For 8 crystals that contain magnesium we calculated the volume per atom, density and minimum direct gap with PBEsol+SOC in VASP, and the table collects the results.

```json
[
  {"crystal": "Mg2C", "structure": "antifluorite", "volume per atom (Å³)": 13.3, "density (g/cm³)": 2.5, "minimum direct gap (eV)": 1.5},
  {"crystal": "MgS", "structure": "wurtzite", "volume per atom (Å³)": 22.5, "density (g/cm³)": 2.1, "minimum direct gap (eV)": 3.3},
  {"crystal": "Mg4As2S", "structure": "P-6m2", "volume per atom (Å³)": 26.0, "density (g/cm³)": 2.5, "minimum direct gap (eV)": 0.5},
  {"crystal": "MgSe", "structure": "wurtzite", "volume per atom (Å³)": 26.1, "density (g/cm³)": 3.3, "minimum direct gap (eV)": 2.4},
  {"crystal": "Mg4As2Se", "structure": "P-6m2", "volume per atom (Å³)": 27.1, "density (g/cm³)": 2.9, "minimum direct gap (eV)": 0.6},
  {"crystal": "Mg4As2Te", "structure": "P-6m2", "volume per atom (Å³)": 29.4, "density (g/cm³)": 3.0, "minimum direct gap (eV)": 0.8},
  {"crystal": "MgZnTe2", "structure": "P-4m2", "volume per atom (Å³)": 30.7, "density (g/cm³)": 4.7, "minimum direct gap (eV)": 1.3},
  {"crystal": "MgTe", "structure": "wurtzite", "volume per atom (Å³)": 33.4, "density (g/cm³)": 3.8, "minimum direct gap (eV)": 2.1}
]
```

The density is highest for MgZnTe2 (4.7 g/cm³) and lowest for MgS (2.1 g/cm³). The density and the volume per atom mostly go up together here. Where the density is higher, the volume per atom is usually larger too. Mg2C and MgS go against the trend. Mg2C has the higher density of the two (2.5 g/cm³ versus 2.1 g/cm³), but its volume per atom of 13.3 Å³ is smaller than the 22.5 Å³ we get for MgS. We can write the density as the mean atomic mass over the volume per atom. In units of u and Å³, the factor 1.6605 turns this into g/cm³. Averaged over the 3 crystals that contain tellurium, the density is 3.8 g/cm³. Over the remaining crystals it is 2.7 g/cm³.